The following table gives the work function and density of states near the Fermi level of 11 films that contain palladium. Every value in it was calculated with PW91 in VASP 6.6.1. I should add that the structures themselves were relaxed earlier with PBEsol, not with the method used for these values.

\begin{tabular}{lrrrr}
\hline
crystal & crystal structure & film & work function (eV) & DOS within 0.2 eV of the Fermi level (states/eV per atom) \\
\hline
Li4NiPdAs4(100) & C2/m & 12.6 Å & 3.4 & 0.2 \\
Li2InPd(110) & F-43m & 6.7 Å & 3.8 & 0.5 \\
TiPdSi2(100) & Pmn2\_1 & 3.9 Å & 4.6 & 0.7 \\
Ni2PdSi3(001) & – & 8 Å, Pd at the surface & 4.6 & 0.4 \\
Ni2Pd3PtSi3(010) & Amm2 & 21.1 Å & 4.7 & 0.3 \\
Pd3P(010) & Pnma & 7.4 Å & 4.8 & 0.4 \\
PdPtSiGe(100) & Pmn2\_1 & 8.9 Å & 4.8 & 0.4 \\
PdSe2(100) & Pa-3 & 15.8 Å & 4.9 & 0.6 \\
Ni3Pd2(100) & – & 7 Å, Pd at the surface & 5.0 & 1.7 \\
Ni3AuPd(100) & – & 7 Å, Au at the surface & 5.1 & 1.7 \\
Pd3Ir(010) & P2\_1/m & 3.9 Å & 5.2 & 1.6 \\
\hline
\end{tabular}

Where the density of states near the Fermi level is higher, the work function is mostly larger as well. Not every pair fits. For Li2InPd(110) and Ni2Pd3PtSi3(010) the density of states near the Fermi level is 0.5 states/eV per atom and 0.3 states/eV per atom, the work function 3.8 eV and 4.7 eV, so Li2InPd(110) has the smaller work function in spite of its higher density of states near the Fermi level. The 4 crystals that contain silicon have a mean density of states near the Fermi level of 0.5 states/eV per atom, the others one of 1.0 states/eV per atom.